The values in the table were not taken from experiment but calculated with PBEsol in VASP 6.6.1: they gave the band gap and formation energy of 13 crystals of space group Pmn2_1 that contain selenium. The column for mean atomic mass did not come from the calculations. It was worked out from the formula.

| crystal | band gap (eV) | formation energy (eV/atom) | mean atomic mass (u) |
|---|---|---|---|
| MnCoSeC | 0.00 | 0.06 | 51.21 |
| Mg3Zn3Se4S2 | 1.96 | -0.98 | 54.09 |
| ZnBeSe2 | 2.31 | -0.71 | 58.08 |
| CdCu2SiSe4 | 0.39 | -0.36 | 72.93 |
| MgCdSe2 | 1.33 | -0.89 | 73.66 |
| FeAg2GeSe4 | 0.00 | -0.12 | 82.51 |
| CoAg2GeSe4 | 0.00 | -0.09 | 82.90 |
| Ag3AsSe4 | 0.00 | -0.03 | 89.30 |
| InAgSe2 | 0.00 | -0.31 | 95.16 |
| RuTeSe | 0.48 | -0.39 | 102.55 |
| LiBiTeSe | 0.75 | -0.54 | 105.62 |
| CdPbSe2 | 0.57 | -0.46 | 119.39 |
| Hg2SeS | 0.00 | -0.18 | 128.05 |

When the crystals were compared by formation energy and by band gap, a higher formation energy was mostly matched by a smaller band gap. Comparing ZnBeSe2 with Mg3Zn3Se4S2 gave a counterexample. The formation energy of ZnBeSe2, -0.71 eV/atom, was higher than that of Mg3Zn3Se4S2, -0.98 eV/atom, whereas its band gap, 2.31 eV, was larger than the 1.96 eV found for Mg3Zn3Se4S2.